For 8 crystals that contain carbon, the table gives the mean nearest-neighbour distance, density and formation energy. The values come from calculations with PBE, carried out in the unnamed code. The column of mean atomic masses is taken from the formulas rather than computed.

| crystal | mean nearest-neighbour distance (Å) | density (g/cm³) | mean atomic mass (u) | formation energy (eV/atom) |
|---|---|---|---|---|
| Ti2Si3C5 (P3m1) | 1.932 | 3.449 | 24.0 | -0.181 |
| TiTaV2C4 (P2/c) | 2.110 | 7.981 | 47.3 | -0.646 |
| SiGeSn3C3 (R3m) | 2.111 | 5.852 | 61.6 | 0.678 |
| Ta3NbC4 (Pm-3m) | 2.239 | 12.640 | 85.5 | -0.641 |
| Ta3AlC2 (P6_3/mmc) | 2.309 | 12.299 | 99.0 | -0.626 |
| Li4Cd2CS2 (P4/mmm) | 2.329 | 3.826 | 36.5 | -0.278 |
| GeSn2C (Cm) | 2.370 | 5.949 | 80.5 | 0.582 |
| Pr3InC (Pm-3m) | 2.732 | 7.104 | 109.9 | -0.403 |

Among these crystals, SiGeSn3C3 reaches the highest formation energy. The crystal with the lowest formation energy is TiTaV2C4. The density and the formation energy broadly run in opposite directions.

Compare SiGeSn3C3 with Ti2Si3C5. The density is 5.852 g/cm³ for SiGeSn3C3 and 3.449 g/cm³ for Ti2Si3C5. The formation energy, however, is 0.678 eV/atom for SiGeSn3C3 and -0.181 eV/atom for Ti2Si3C5, so it is higher for SiGeSn3C3. The comparison of GeSn2C and Li4Cd2CS2 likewise runs against the tendency. GeSn2C has a density of 5.949 g/cm³, which is higher than the 3.826 g/cm³ of Li4Cd2CS2. Its formation energy of 0.582 eV/atom is nevertheless higher than the -0.278 eV/atom of Li4Cd2CS2. Averaged over the 3 crystals that contain tantalum, the formation energy is -0.638 eV/atom. For the remaining crystals the mean is 0.080 eV/atom.